### Outward shift of the neighbours and gap between filled and empty levels for a set of point defects in crystals that contain aluminium

Here we look at 10 point defects in crystals that contain aluminium. For each one, the outward shift of the neighbours and gap between filled and empty levels were calculated with r2SCAN, using VASP.

| crystal | crystal structure | defect | mean outward shift of neighbours (Å) | gap between filled and empty levels (eV) |
|---|---|---|---|---|
| Al4Sb3As | I-42m | Sb-on-Al antisite, cell of 32 atoms | 0.26 | 0.05 |
| Al5GaAs6 | Pmm2 | Al vacancy (site 2 of 3), cell of 23 atoms | 0.26 | 0.00 |
| AlGa2As3 | I-4m2 | As-on-Ga antisite, cell of 30 atoms | 0.14 | 0.70 |
| MgAl4CdO8 | F-43m | Mg-on-Al antisite, cell of 28 atoms | 0.12 | 0.00 |
| Sc5AlN6 | P2/m | N vacancy (site 3 of 4), cell of 23 atoms | 0.06 | 0.00 |
| AlIn5As2P4 | P3m1 | P-on-As antisite (next to 4 In), cell of 36 atoms | -0.06 | 1.04 |
| Al2Ga4As3P3 | P3m1 | P-on-As antisite (site 3 of 3), cell of 36 atoms | -0.06 | 1.32 |
| Al2O3 | R3m | O vacancy (site 1 of 3), cell of 34 atoms | -0.12 | 3.95 |
| Al5Ga3Sb8 | Cm | Al vacancy (site 3 of 4), cell of 31 atoms | -0.18 | 0.00 |
| GaAlAs2 | Cm | As vacancy (site 2 of 6), cell of 35 atoms | -0.22 | 0.00 |

There is no clear link between the outward shift of the neighbours and the gap between filled and empty levels among these crystals.